For 8 arsenic-doped crystals that contain germanium we computed the distance to the site's neighbours and substitution energy with PET-OMat-S in UPET, and the results are collected in the table.

| crystal | crystal structure | defect | mean distance to neighbours (Å) | substitution energy (eV) |
|---|---|---|---|---|
| WSiGe | Cm | As-doped, cell of 36 atoms | 2.72 | 0.88 |
| Pt2SiGe | Pmc2_1 | As-doped, cell of 32 atoms | 2.71 | 0.55 |
| GeBi2Te4 | – | As-doped, sheet, cell of 28 atoms | 2.83 | 0.50 |
| Si5Ge | Pmma | As-doped, cell of 48 atoms | 2.48 | 0.28 |
| Si5GeSn2 | R3m | As-doped, cell of 32 atoms | 2.60 | 0.12 |
| Ge7Sn | Pmm2 | As-doped, cell of 32 atoms | 2.56 | 0.00 |
| Si4GeC | P3m1 | As-doped, −2% biaxial strain in the (0001) plane, cell of 24 atoms | 2.35 | −0.10 |
| Si2Ge3Sn | P3m1 | As-doped, cell of 24 atoms | 2.59 | −0.11 |

If you compare two crystals from the table, the one with the higher substitution energy usually also has the larger distance to the site's neighbours. The tendency does not hold for As-doped Si5Ge and As-doped Si2Ge3Sn. The substitution energy of As-doped Si5Ge is higher, 0.28 eV compared with −0.11 eV, but its distance to the site's neighbours, 2.48 Å, is smaller than that of As-doped Si2Ge3Sn, 2.59 Å. In the distance to the site's neighbours column the two ends are As-doped GeBi2Te4 and As-doped Si4GeC: As-doped GeBi2Te4 has the largest distance to the site's neighbours with 2.83 Å, and As-doped Si4GeC the smallest distance to the site's neighbours with 2.35 Å. These are neutral defects. Their energies are taken relative to the pure elements, with which atoms are exchanged.